# Volume per atom, minimum direct gap and density in crystals that contain antimony, calculated values

The table lists the volume per atom, minimum direct gap and density of 8 crystals that contain antimony, calculated with PBEsol in VASP. The mean atomic mass is derived from the formula alone.

```
crystal,volume per atom (Å³),minimum direct gap (eV),density (g/cm³),mean atomic mass (u)
Y3Au3Sb4 (I-43d),23.5,0.798,9.498,134.47
AlGa3Sb4 (P-4m2),28.8,0.276,5.218,90.40
Sr6BiSbN2 (Fm-3m),27.5,0.159,5.343,88.45
AlGa2SbAs2 (I-4m2),24.7,0.259,4.916,73.01
Rb2AgSbO4 (P2_1/m),20.6,1.039,4.674,58.07
Y3SbO6 (R3),14.5,2.990,5.567,48.45
LiAgSb2F12 (R-3m),17.3,1.783,3.519,36.64
Mg2SbN3 (Cmc2_1),13.6,1.399,4.335,35.40
```

The volume per atom mostly falls as the minimum direct gap rises across the table. Compared with Sr6BiSbN2, AlGa3Sb4 has the larger minimum direct gap (0.276 eV against 0.159 eV) and still the larger volume per atom (28.8 Å³ against 27.5 Å³). At 2.990 eV, the minimum direct gap of Y3SbO6 is the largest in the table. That of Sr6BiSbN2, at 0.159 eV, is the smallest.